Crystals of three elements and their minimum optical phonon frequency, bulk modulus and elastic constant C13

We calculated the minimum optical phonon frequency, bulk modulus and elastic constant C13 of 17 crystals of three elements with MACE-MPA-0, using MACE 0.3.16, and the results are listed below.

```
crystal   structure  min. optical phonon at Γ (cm⁻¹)  bulk modulus (GPa)  C13 (GPa)
Hg2TeSe        P3m1                             25.0               37.04         24
CuSnO2       P4/nmm                             32.8               57.61         37
Sc2PBr3      P4/mmm                             34.1               52.16          8
Zn4CdS5         R3m                             38.4               65.03         39
ZrWC2          P3m1                             39.1              192.10        141
Mg6ZnS7       I-4m2                             51.6               58.15         50
Fe2Ni2Pt       R-3m                             54.6              182.99        121
Fe2Co3Ni       P3m1                             59.5              158.51         84
Mg5TeS4        R-3m                             60.4               64.65         37
Al4NiCu2        R3m                             63.6              105.77         74
TiTaIr2      P4/mmm                             66.2              267.32        206
Ti2NiRh      P4/mmm                             67.7              152.94        154
LuBiO3         P3m1                             74.5              143.67        107
AlCuAg2      P4/mmm                             80.5              100.53         89
VWN2           P3m1                             81.9              218.58        198
Co2NiRu         R3m                             92.3              224.15        115
TiNiSi        P-62m                            131.0              165.48        144
```

If you compare pairs of crystals, the one with the higher elastic constant C13 mostly also has the higher minimum optical phonon frequency. Not every pair follows this. For ZrWC2 the elastic constant C13 is 141 GPa and the minimum optical phonon frequency is 39.1 cm⁻¹. For Al4NiCu2 they are 74 GPa and 63.6 cm⁻¹. So the higher elastic constant C13 here comes with the lower minimum optical phonon frequency. The mean minimum optical phonon frequency is 88.3 cm⁻¹ for the 3 crystals that contain titanium and 56.3 cm⁻¹ for all others.